**Point defects in crystals that contain germanium and their maximum gap near the Fermi level and distance to the site's neighbours**

The table lists the maximum gap near the Fermi level and distance to the site's neighbours of 6 point defects in crystals that contain germanium. All values were calculated with GFN1-xTB in tblite.

| crystal | crystal structure | defect | max. gap near the Fermi level (eV) | mean distance to neighbours (Å) |
|---|---|---|---|---|
| GeC | P3m1 | P-doped, cell of 30 atoms | 1.5 | 2.33 |
| Si3Ge | R3m | 6.25% As, +4.5% biaxial strain in the (0001) plane | 0.3 | 2.51 |
| SiGe | zinc blende | As-doped, cell of 32 atoms | 0.4 | 2.48 |
| Si3Ge5 | P3m1 | Bi-doped, cell of 72 atoms | 0.2 | 2.69 |
| Si2Ge | Cm | 12.5% P | 0.2 | 2.40 |
| Si4GeC5 | P3m1 | Ga-doped, cell of 40 atoms | 2.1 | 2.08 |

The largest distance to the site's neighbours belongs to Bi-doped Si3Ge5, at 2.69 Å. The smallest distance to the site's neighbours belongs to Ga-doped Si4GeC5, at 2.08 Å. In most cases a larger distance to the site's neighbours goes with a smaller maximum gap near the Fermi level. This is a tendency, not a law. An exception: Si3Ge with 6.25% As has a larger distance to the site's neighbours than Si2Ge with 12.5% P (2.51 Å against 2.40 Å). Its maximum gap near the Fermi level is larger all the same (0.3 eV against 0.2 eV).